This table covers 14 crystals of space group Imm2 that contain phosphorus. For each of them it gives the volume per atom and longitudinal speed of sound. The values come from PET-OMAD-S+D3(BJ) calculations run in UPET 0.3.1.

| crystal | volume per atom (Å³) | longitudinal speed of sound (km/s) |
|---|---|---|
| In3SbAsP | 28.3 | 3.92 |
| In5As2P3 | 25.7 | 4.42 |
| In3AsP2 | 25.5 | 4.47 |
| Ga3SbAsP | 22.8 | 4.66 |
| Ga2In3AsP4 | 23.0 | 4.85 |
| Ga5As3P2 | 21.0 | 5.04 |
| Ga5As2P3 | 20.5 | 5.30 |
| Al3SbAsP | 23.2 | 5.58 |
| Al6GaAs6P | 21.9 | 5.65 |
| AlGaInP3 | 21.3 | 5.71 |
| Al5As2P3 | 20.8 | 6.67 |
| Al3AsP2 | 20.7 | 6.79 |
| Al4GaP5 | 19.9 | 7.20 |
| Al4B4SbAsP6 | 16.3 | 7.22 |

Sorted by longitudinal speed of sound, the table starts with In3SbAsP at 3.92 km/s. It ends with Al4B4SbAsP6 at 7.22 km/s. Where the longitudinal speed of sound is higher, the volume per atom is mostly smaller. AlGaInP3 and Ga5As2P3 go against this tendency. AlGaInP3 has the higher longitudinal speed of sound, 5.71 km/s against 5.30 km/s. Yet its volume per atom is larger, 21.3 Å³ against 20.5 Å³. Al3SbAsP and Ga3SbAsP likewise contradict the tendency. Of the two, Al3SbAsP has the higher longitudinal speed of sound (5.58 km/s versus 4.66 km/s). The volume per atom of Al3SbAsP (23.2 Å³) is still larger than that of Ga3SbAsP (22.8 Å³). Down the group, the longitudinal speed of sound falls steadily: Al3SbAsP 5.58 km/s, Ga3SbAsP 4.66 km/s, In3SbAsP 3.92 km/s. Split the table into the 7 crystals that contain aluminium and the others. The mean longitudinal speed of sound is 6.40 km/s in the first group. It is 4.67 km/s in the second.